Crystals that contain germanium: calculated maximum zone-centre phonon frequency without LO shift, Young's modulus, minimum optical phonon frequency and Poisson's ratio

The table below lists the maximum zone-centre phonon frequency without LO shift, Young's modulus, minimum optical phonon frequency and Poisson's ratio of 9 crystals that contain germanium, all calculated with PET-OMat-S in UPET 0.3.1.

| crystal | max. phonon at Γ, no LO shift (cm⁻¹) | Young's modulus (GPa) | min. optical phonon at Γ (cm⁻¹) | Poisson's ratio |
|---|---|---|---|---|
| ScGeSbS4 (Cmme) | 273.3 | 86.1 | -183.58 | 0.269 |
| SrCoGe2O6 (C2/c) | 770.7 | 116.2 | 72.30 | 0.293 |
| Ti8Si7Ge (Pmmm) | 380.4 | 139.4 | 74.11 | 0.310 |
| TaNbGe (I4/mmm) | 242.7 | 92.9 | 74.99 | 0.407 |
| Si5Ge7 (Cm) | 459.7 | 122.9 | 65.58 | 0.206 |
| Ac4CuHgGe2 (R-3m) | 119.7 | 44.0 | 37.79 | 0.349 |
| SiGe5Sn6 (Cm) | 340.1 | 68.9 | 32.72 | 0.242 |
| CaY2Ge2 (P4/mbm) | 218.1 | 93.2 | 87.85 | 0.248 |
| WSiGe (Pmmn) | 401.7 | 329.1 | 110.88 | 0.205 |

In this set, the minimum optical phonon frequency was highest for WSiGe, with 110.88 cm⁻¹, and lowest for ScGeSbS4, with -183.58 cm⁻¹. On the whole, the minimum optical phonon frequency was higher where the Young's modulus was higher, although the tendency was not strict.

The tendency did not hold for Si5Ge7 and TaNbGe. Although the Young's modulus of Si5Ge7 was higher (122.9 GPa, compared with 92.9 GPa), its minimum optical phonon frequency came out lower (65.58 cm⁻¹, compared with 74.99 cm⁻¹). ScGeSbS4 and Ac4CuHgGe2 were a further exception: ScGeSbS4 had the higher Young's modulus of the two (86.1 GPa against 44.0 GPa), yet its minimum optical phonon frequency was lower than that of Ac4CuHgGe2 (-183.58 cm⁻¹ against 37.79 cm⁻¹). The phonon frequencies were tabulated with imaginary modes given a negative sign. Where one appeared, we concluded that the structure was not stable as it stood.